### Calculated transverse speed of sound and maximum zone-centre phonon frequency without LO shift of crystals that contain gallium

The data set covers 9 crystals that contain gallium. For each of them the transverse speed of sound and maximum zone-centre phonon frequency without LO shift were calculated in SevenNet with SevenNet-0+D3(BJ), and the results are listed in the table.

| crystal | structure | transverse speed of sound (km/s) | max. phonon at Γ, no LO shift (cm⁻¹) |
|---|---|---|---|
| Ga2In3Sb5 | C2 | 1.475 | 184 |
| AlGaSbAs | P3m1 | 2.030 | 311 |
| Lu4NbGaO10 | Cc | 2.289 | 847 |
| AlGa3In2P6 | P3m1 | 2.535 | 400 |
| LaGa2BiO6 | R3 | 2.842 | 660 |
| AlGaS3 | Cm | 2.991 | 444 |
| AlGa3In2N6 | P3m1 | 3.488 | 729 |
| Y2AlGaO6 | R3 | 3.709 | 712 |
| Al2GaB3N6 | Cm | 5.269 | 1020 |

In general, the transverse speed of sound follows the maximum zone-centre phonon frequency without LO shift: where the maximum zone-centre phonon frequency without LO shift is higher, the transverse speed of sound is usually higher too. One departure from this trend is Lu4NbGaO10: its maximum zone-centre phonon frequency without LO shift of 847 cm⁻¹ is higher than that of AlGaS3 (444 cm⁻¹), yet its transverse speed of sound, 2.289 km/s, is lower than the 2.991 km/s of AlGaS3. Among the crystals listed, the highest maximum zone-centre phonon frequency without LO shift belongs to Al2GaB3N6 (1020 cm⁻¹) and the lowest maximum zone-centre phonon frequency without LO shift to Ga2In3Sb5 (184 cm⁻¹).